Point defects in crystals that contain cobalt: change in volume per atom and distance to the site's neighbours

We calculated change in volume per atom and distance to the site's neighbours for 11 point defects in crystals that contain cobalt with r2SCAN+rVV10. The unnamed code was used for all runs. The results are listed below.

```
crystal,crystal structure,defect,change in volume (%),mean distance to neighbours (Å)
CoNi3Si2Ge2,Pm,12.5% Ga,-0.1,2.40
CoH2O2,C2/m,"Ag-doped, cell of 30 atoms",3.8,2.42
VCoSi,half-Heusler,25% Pd,5.2,2.45
BaCo2Ge2,I4/mmm,25% Zn,5.1,2.49
Co,fcc,"W-doped, cell of 27 atoms",1.6,2.52
CoNiCu2,Cm,"Ir-doped, cell of 24 atoms",1.6,2.53
Co3IrSi4,R3,"Cu-doped, cell of 32 atoms",-0.8,2.55
CoSi,P2_13,6.25% Al,2.1,2.56
AlCo2Si2,P-3m1,"As-doped, cell of 45 atoms",0.6,2.58
CoNiGe2,Pmc2_1,25% Li,1.5,2.58
Co2SiGe,P2_1,12.5% Sb,2.8,2.67
```

VCoSi with 25% Pd and Cu-doped Co3IrSi4 mark the two ends of the change in volume per atom range. The value is 5.2 % for VCoSi with 25% Pd and -0.8 % for Cu-doped Co3IrSi4. In this table the change in volume per atom and the distance to the site's neighbours show no clear relation.